### Calculated band gaps of crystals that contain iodine

Using FLEUR, the band gaps of 13 crystals that contain iodine were calculated with LDA (VWN). The results are tabulated below. The geometries used here were obtained from an earlier relaxation with PBEsol. Unlike the other columns, the mean atomic mass follows from the formula alone.

| crystal | structure | mean atomic mass (u) | band gap (eV) |
|---|---|---|---|
| In4I2BrCl | Cm | 104 | 0.942 |
| In2ICl | C2/m | 98 | 1.000 |
| LiI | rock salt | 67 | 4.259 |
| FeSbI | Pmn2_1 | 102 | 0.193 |
| CsRbSnI6 | F-43m | 122 | 0.000 |
| Na3I2Br | P4/mmm | 67 | 1.867 |
| KI | rock salt | 83 | 3.656 |
| Ag2ICl | P3m1 | 95 | 0.661 |
| Cs2SnI6 | Fm-3m | 127 | 0.000 |
| Cs2SI3Br3 | R3m | 102 | 0.737 |
| FePI | Pmn2_1 | 71 | 0.308 |
| Li2ICl | P3m1 | 44 | 3.673 |
| Cu2ICl | P3m1 | 72 | 0.388 |

The crystals KI and Li2ICl have nearly the same band gap (3.656 eV and 3.673 eV) but clearly different values of mean atomic mass (83 u and 44 u). Crystals with a larger band gap mostly have a lower mean atomic mass.

One exception is given by In4I2BrCl and FePI, with values of band gap of 0.942 eV and 0.308 eV and values of mean atomic mass of 104 u and 71 u. Here the crystal with the larger band gap, In4I2BrCl, has the higher mean atomic mass. Among the listed crystals, 3 contain caesium. Their mean band gap is 0.246 eV, compared with 1.695 eV for the rest.